Table: elastic constant C11 and longitudinal speed of sound of crystals of space group R3 that contain oxygen

The table below lists 16 crystals of space group R3 that contain oxygen with their elastic constant C11 and longitudinal speed of sound. All values were calculated with MACE-MPA-0 in MACE 0.3.16.

| crystal | C11 (GPa) | longitudinal speed of sound (km/s) |
|---|---|---|
| HfMn2SnO6 | 287.60 | 6.293 |
| KHgAs3O6 | 24.38 | 2.582 |
| Lu2MgHfO6 | 273.98 | 5.321 |
| Sc2TiInO6 | 247.12 | 7.028 |
| LuScAlInO6 | 298.78 | 6.494 |
| AlInSn2O6 | 221.71 | 5.714 |
| Cr3FeO6 | 238.70 | 6.965 |
| KNaTaNbO6 | 183.14 | 4.782 |
| La2ScInO6 | 239.68 | 5.245 |
| Ti2GaCuO6 | 307.18 | 7.080 |
| ZnCuPb2O6 | 211.68 | 4.434 |
| BaCo2SbAsO8 | 128.60 | 4.318 |
| La5YO9 | 186.49 | 4.854 |
| Mg2HfTiO6 | 294.59 | 6.820 |
| LiTiSnSbO6 | 149.19 | 5.118 |
| Al2SiSnO6 | 333.22 | 7.260 |

Crystals with a higher longitudinal speed of sound mostly have a higher elastic constant C11 as well. Sc2TiInO6 and LuScAlInO6 go against this tendency. With a longitudinal speed of sound of 7.028 km/s, Sc2TiInO6 is above LuScAlInO6 (6.494 km/s), while the elastic constant C11 of Sc2TiInO6, 247.12 GPa, is lower than that of LuScAlInO6, 298.78 GPa. Al2SiSnO6 has the highest longitudinal speed of sound of all entries (7.260 km/s), while KHgAs3O6 has the lowest (2.582 km/s). Splitting the table helps here: the 4 crystals that contain titanium have an average longitudinal speed of sound of 6.511 km/s, the other crystals one of 5.355 km/s.